The table lists the formation energy and mean nearest-neighbour distance of 9 crystals that contain cadmium, calculated with LDA in CP2K.

| crystal | formation energy (eV/atom) | mean nearest-neighbour distance (Å) |
|---|---|---|
| Cd3Sb2 (Pn-3m) | 0.1854 | 2.886 |
| CdAs (Pbca) | -0.0375 | 2.526 |
| MgCdPb2As4 (I-4) | -0.0700 | 2.615 |
| Cd4HgSe5 (P6_3mc) | -0.4586 | 2.618 |
| Cd3Se2S (P3m1) | -0.5700 | 2.562 |
| Cd4TeS3 (Pmm2) | -0.5720 | 2.548 |
| RbYCdN2 (P-4m2) | -0.5723 | 2.443 |
| CdNiO2 (R-3m) | -0.8732 | 2.132 |
| Zn2Cd3O5 (I4/mmm) | -1.2502 | 2.108 |

The highest formation energy in the table belongs to Cd3Sb2 (0.1854 eV/atom), the lowest to Zn2Cd3O5 (-1.2502 eV/atom). On the whole, entries whose formation energy is higher also show a larger mean nearest-neighbour distance. Compare CdAs and Cd4HgSe5: CdAs has the higher formation energy, -0.0375 eV/atom against -0.4586 eV/atom, yet its mean nearest-neighbour distance of 2.526 Å is smaller than the 2.618 Å found for Cd4HgSe5.